**Crystals of space group P3m1 that contain tellurium: Poisson's ratio, shear modulus, elastic constant C13 and lattice parameter a**

For 9 crystals of space group P3m1 that contain tellurium, the Poisson's ratio, shear modulus, elastic constant C13 and lattice parameter a were calculated with PBEsol, using the unnamed code. The results are given in the following table.

| crystal | Poisson's ratio | shear modulus (GPa) | C13 (GPa) | a (Å) |
|---|---|---|---|---|
| MgHgTe2 | 0.359 | 12 | 25.97 | 4.5867 |
| ZnCdHgTe3 | 0.337 | 16 | 29.11 | 4.4938 |
| Ge3TeSeS | 0.250 | 29 | 29.52 | 3.9562 |
| Zn5CdTe5S | 0.316 | 21 | 30.56 | 4.2461 |
| Zn5CdTe3Se3 | 0.328 | 21 | 32.83 | 4.1703 |
| Zn3HgTe2Se2 | 0.327 | 20 | 33.05 | 4.1969 |
| Cd6TeSe5 | 0.382 | 13 | 35.76 | 4.3480 |
| Mg2Zn2TeS3 | 0.344 | 20 | 38.24 | 3.9996 |
| AlAgTe2 | 0.368 | 17 | 40.94 | 4.0334 |

- The Poisson's ratio ranges from 0.250 for Ge3TeSeS to 0.382 for Cd6TeSe5.
- As a tendency, the crystals whose shear modulus is higher show a lower Poisson's ratio.
- An exception is found in Zn5CdTe3Se3 and Zn3HgTe2Se2: the shear modulus of Zn5CdTe3Se3 is higher (21 GPa against 20 GPa), but its Poisson's ratio of 0.328 is higher than the 0.327 of Zn3HgTe2Se2.
- For the 3 entries that contain sulfur, the mean Poisson's ratio comes to 0.303. The rest of the table averages 0.350.